# A table of effective electron mass and lattice parameter a for crystals of space group Cmmm that contain oxygen

For 9 crystals of space group Cmmm that contain oxygen the table gives effective electron mass and lattice parameter a, each value calculated at the LDA level with VASP.

| crystal | electron mass (mₑ) | a (Å) |
|---|---|---|
| LiLa4CuO8 | 2.88 | 5.18 |
| LiLa4AgO8 | 2.75 | 5.30 |
| LiLa4AuO8 | 0.54 | 5.31 |
| Sr2CaTi3O9 | 0.51 | 5.44 |
| Sr3ZrTi2O9 | 0.57 | 5.56 |
| Sr2CaZr3O9 | 0.49 | 5.80 |
| SiCO4 | 0.49 | 5.83 |
| NbAlO4 | 0.85 | 6.34 |
| TiPbO4 | 0.29 | 6.74 |

On the whole, the larger the effective electron mass, the smaller the lattice parameter a, as a rule rather than without fail. The tendency does not hold for every pair. NbAlO4 has the larger effective electron mass (0.85 mₑ against 0.51 mₑ for Sr2CaTi3O9), yet its lattice parameter a of 6.34 Å is larger than that of Sr2CaTi3O9, at 5.44 Å. Take LiLa4CuO8 2.88 mₑ, LiLa4AgO8 2.75 mₑ, LiLa4AuO8 0.54 mₑ: only one element changes, down its group, and the effective electron mass drops steadily along the way. If you run down the column, LiLa4CuO8 has the largest effective electron mass at 2.88 mₑ, and TiPbO4 has the smallest at 0.29 mₑ. Averaged over the 3 crystals that contain lanthanum, the effective electron mass is 2.06 mₑ. For the remaining ones it is 0.53 mₑ.